# Films that contain rhodium: calculated surface energy and density of states near the Fermi level

Each of the 10 films that contain rhodium in the table was calculated with PBEsol in GPAW, and the columns give the resulting surface energy and density of states near the Fermi level.

\begin{tabular}{lrrrr}
\hline
crystal & crystal structure & film & surface energy (J/m²) & DOS within 0.2 eV of the Fermi level (states/eV per atom) \\
\hline
Li4RhH4(001) & I4/m & 6.0 Å & 0.7 & 0.2 \\
InRh(110) & CsCl type & 13.5 Å & 1.2 & 0.4 \\
RhIrO4(010) & Cmmm & 12.7 Å & 1.3 & 0.7 \\
CeRh2P2(100) & P4/nmm & 4.1 Å & 1.5 & 1.3 \\
Al3Rh(110) & P4/mmm & 8.0 Å & 1.6 & 0.5 \\
Al2NiRh(110) & P4/mmm & 6.2 Å & 1.8 & 0.5 \\
TiRh(11-20) & R-3m & 5.9 Å & 2.0 & 1.0 \\
Al4CoRh2Ru(110) & P4mm & 6.2 Å & 2.3 & 0.7 \\
RhO2(001) & rutile & 4.6 Å & 2.4 & 1.0 \\
RhRu2(001) & Cmcm & 10.7 Å & 2.9 & 1.3 \\
\hline
\end{tabular}

Crystals with a higher density of states near the Fermi level mostly have a higher surface energy as well, though not without exception. Compare CeRh2P2(100) and Al4CoRh2Ru(110): the density of states near the Fermi level is 1.3 states/eV per atom for CeRh2P2(100) and 0.7 states/eV per atom for Al4CoRh2Ru(110), yet the surface energy of CeRh2P2(100), 1.5 J/m², is lower than that of Al4CoRh2Ru(110), 2.3 J/m². The highest surface energy in the table belongs to RhRu2(001) (2.9 J/m²), the lowest to Li4RhH4(001) (0.7 J/m²).